Each row is one of 8 crystals that contain indium, and the columns give its formation energy, Fermi velocity and mean nearest-neighbour distance as calculated with PBE+D3 using CP2K 2026.2.

<table>
<tr><th>crystal</th><th>formation energy (eV/atom)</th><th>mean Fermi velocity (×10⁵ m/s)</th><th>mean nearest-neighbour distance (Å)</th></tr>
<tr><td>InAg (CsCl type)</td><td>0.021</td><td>12.22</td><td>3.0091</td></tr>
<tr><td>LiIn (R-3m)</td><td>-0.227</td><td>9.21</td><td>3.0067</td></tr>
<tr><td>InAu (CsCl type)</td><td>-0.090</td><td>10.55</td><td>2.9981</td></tr>
<tr><td>InAs (P4/mmm)</td><td>0.103</td><td>10.77</td><td>2.8749</td></tr>
<tr><td>InAs (rock salt)</td><td>-0.070</td><td>8.18</td><td>2.8584</td></tr>
<tr><td>AlInBiP (P3m1)</td><td>-0.024</td><td>3.57</td><td>2.6037</td></tr>
<tr><td>In2SbN (R3m)</td><td>0.272</td><td>4.80</td><td>2.3721</td></tr>
<tr><td>AlInAsN (Pmm2)</td><td>-0.301</td><td>7.25</td><td>2.1328</td></tr>
</table>

- As a rule, the larger the mean nearest-neighbour distance, the higher the Fermi velocity, though not without exceptions.
- One pair that goes against it is LiIn (mean nearest-neighbour distance 3.0067 Å, Fermi velocity 9.21 ×10⁵ m/s) and InAs (P4/mmm) (mean nearest-neighbour distance 2.8749 Å, Fermi velocity 10.77 ×10⁵ m/s). LiIn has the larger mean nearest-neighbour distance, yet its Fermi velocity is lower.
- InAg has the highest Fermi velocity, 12.22 ×10⁵ m/s, and AlInBiP the lowest, 3.57 ×10⁵ m/s.